# Lattice parameter a, Young's modulus and bulk modulus for a set of crystals of space group Im-3m

For 6 crystals of space group Im-3m, the lattice parameter a, Young's modulus and bulk modulus were calculated with PBEsol, using the unnamed plane-wave code, and the results are collected in the following table.

| crystal | a (Å) | Young's modulus (GPa) | bulk modulus (GPa) |
|---|---|---|---|
| Al4RhRu3 | 5.9482 | 292.24 | 218 |
| Al4Ni3Ru | 5.7899 | 207.69 | 185 |
| Fe4Co3Ni | 5.5999 | 177.35 | 221 |
| Fe4Co3Pt | 5.7293 | 155.63 | 220 |
| Fe4Co3Pd | 5.7150 | 138.47 | 212 |
| YSc3Cu4 | 6.5322 | 107.35 | 92 |

YSc3Cu4 stands at the upper end of the range, with a lattice parameter a of 6.5322 Å, and Fe4Co3Ni at the lower end, with 5.5999 Å. As a rule, though with some exceptions, the crystals with a larger lattice parameter a are those with a lower bulk modulus. Al4RhRu3 departs from this trend. Its lattice parameter a is larger than that of Al4Ni3Ru (5.9482 Å against 5.7899 Å), yet its bulk modulus is higher (218 GPa against 185 GPa). The series Fe4Co3Ni 5.5999 Å, Fe4Co3Pd 5.7150 Å, Fe4Co3Pt 5.7293 Å, in which one element descends its group, shows a lattice parameter a that increases throughout. Separating out the 3 crystals that contain iron gives a mean lattice parameter a of 5.6814 Å for this group and 6.0901 Å for the others.